We calculated the effective electron mass and band gap of 7 crystals that contain calcium with WC, using FLEUR. The table collects the results. All structures were first relaxed with PBEsol. The calculations here then started from them. Mean atomic mass comes straight from the formula, not from the calculations.

| crystal | structure | mean atomic mass (u) | electron mass (mₑ) | band gap (eV) |
|---|---|---|---|---|
| CaTa2O6 | P-31m | 55.3 | 1.3 | 4.198 |
| CaZr2SnO6 | P4/mmm | 43.7 | 0.7 | 2.634 |
| Ca2RuH6 | Fm-3m | 20.8 | 0.7 | 2.386 |
| Ca2AsCl | P3m1 | 47.6 | 0.3 | 1.700 |
| CaPbSe2 | R-3m | 101.3 | 0.2 | 1.263 |
| CaMgGe | half-Heusler | 45.7 | 0.3 | 0.666 |
| CaBe2As2 | P-3m1 | 41.6 | 0.4 | 0.592 |

The band gap ranges from 0.592 eV for CaBe2As2 up to 4.198 eV for CaTa2O6. Crystals with a larger effective electron mass mostly have a larger band gap too. CaPbSe2 and CaBe2As2 are one counterexample. The effective electron mass of CaBe2As2 (0.4 mₑ) is larger than that of CaPbSe2 (0.2 mₑ), but the band gap of CaBe2As2 (0.592 eV) is smaller than that of CaPbSe2 (1.263 eV).